This screening covers 12 crystals that contain germanium. For each crystal, the mean nearest-neighbour distance and effective hole mass were computed at the HSE06 level using VASP.

```
crystal            mean nearest-neighbour distance (Å)  hole mass (mₑ)
ZnGeSb2 (I-42d)                                 2.6471            0.07
BeGeAs2 (I-42d)                                 2.2960            0.20
MgGeAs2 (I-42d)                                 2.4801            0.20
Zn2Ge2SbP3 (C2)                                 2.3823            0.22
GeC (zinc blende)                               1.9754            0.33
Al2GeSe (I-42d)                                 2.4624            0.51
GeSiC2 (P3m1)                                   1.9094            0.55
ZnGeN2 (R-3m)                                   2.0703            0.60
GeS2 (P3_121)                                   2.2230            1.21
Ca2GeO4 (I4/mmm)                                1.9866            1.24
ZnGeO3 (R-3)                                    1.8951            1.99
Ge2Bi2O7 (Fd-3m)                                2.0035            2.57
```

In this table, the effective hole mass mostly falls as the mean nearest-neighbour distance rises. A few crystals may depart from this. An example against the trend is GeS2. Its mean nearest-neighbour distance of 2.2230 Å exceeds the 1.9754 Å of GeC. Its effective hole mass of 1.21 mₑ is nonetheless larger than that of GeC, which is 0.33 mₑ. Of all crystals listed, ZnGeSb2 has the largest mean nearest-neighbour distance (2.6471 Å). ZnGeO3 has the smallest mean nearest-neighbour distance (1.8951 Å). Ca2GeO4 and Ge2Bi2O7 have nearly the same mean nearest-neighbour distance, at 1.9866 Å and 2.0035 Å. Their effective hole masses differ clearly, at 1.24 mₑ and 2.57 mₑ.